This report covers 12 crystals of space group P3m1. Their band gap, effective electron mass and effective hole mass were obtained from TASK calculations carried out in GPAW and are given in the following table. Prior to these calculations, the crystal structures had been relaxed with PBE. The column for mean atomic mass requires no calculation, since it is determined by the formula.

```
crystal	mean atomic mass (u)	band gap (eV)	electron mass (mₑ)	hole mass (mₑ)
GaAlN2	31	4.0	0.25	0.77
MgZnSeS	50	3.3	0.26	0.73
SiC	20	2.4	0.34	0.55
GeSiC2	31	2.4	0.31	0.51
Zn2CdSeS2	64	2.0	0.22	0.56
SiSnC2	43	1.7	0.31	0.44
Ga4As3P	67	1.5	0.16	0.19
SnC	65	1.2	0.09	0.21
Cd6TeSe2S3	88	1.1	0.18	0.41
Si3PbC4	42	1.1	0.33	0.55
Zn2HgSeS2	79	0.7	0.16	0.39
SiPbC2	65	0.5	0.10	0.18
```

The largest effective electron mass in the table belongs to SiC (0.34 mₑ), the smallest to SnC (0.09 mₑ). On the whole, effective electron mass and mean atomic mass move in opposite directions across the table, although individual crystals depart from this.

The comparison of Cd6TeSe2S3 with SnC runs against this tendency. Although the effective electron mass of Cd6TeSe2S3 is larger, at 0.18 mₑ compared with 0.09 mₑ, its mean atomic mass of 88 u is higher than the 65 u of SnC. Likewise, SiSnC2 has a larger effective electron mass than GaAlN2 (0.31 mₑ and 0.25 mₑ, respectively), while the mean atomic mass of SiSnC2, 43 u, is higher than the value of 31 u found for GaAlN2. Taking separately the 5 crystals that contain silicon, one obtains a mean effective electron mass of 0.28 mₑ. The other crystals give a mean of 0.19 mₑ.